### Table of band gaps for crystals that contain tantalum

Listed below are 8 crystals that contain tantalum with their band gaps, as obtained from PBEsol+U calculations in VASP. The crystal structures were relaxed beforehand with PBEsol. The mean atomic mass follows directly from the formula of each crystal and is not a result of the calculations.

| crystal | structure | band gap (eV) | mean atomic mass (u) |
|---|---|---|---|
| ErTa | WC type | 0.0 | 174.10 |
| TaVSe5 | I4mm | 0.0 | 89.54 |
| TaFePb2O6 | C2/m | 1.4 | 74.72 |
| HfTa3O8 | Pmmm | 0.0 | 70.78 |
| Ba2TiTaO6 | P4/mmm | 0.0 | 59.95 |
| KTaO3 | cubic perovskite | 2.1 | 53.61 |
| TaVO4 | Pnc2 | 1.3 | 49.31 |
| ScTaO4 | Pnc2 | 3.6 | 48.32 |

A higher mean atomic mass mostly goes with a smaller band gap in this set. Against the trend, TaFePb2O6, although its mean atomic mass (74.72 u) is higher than that of Ba2TiTaO6 (59.95 u), has a band gap of 1.4 eV, which is larger than the 0.0 eV of Ba2TiTaO6.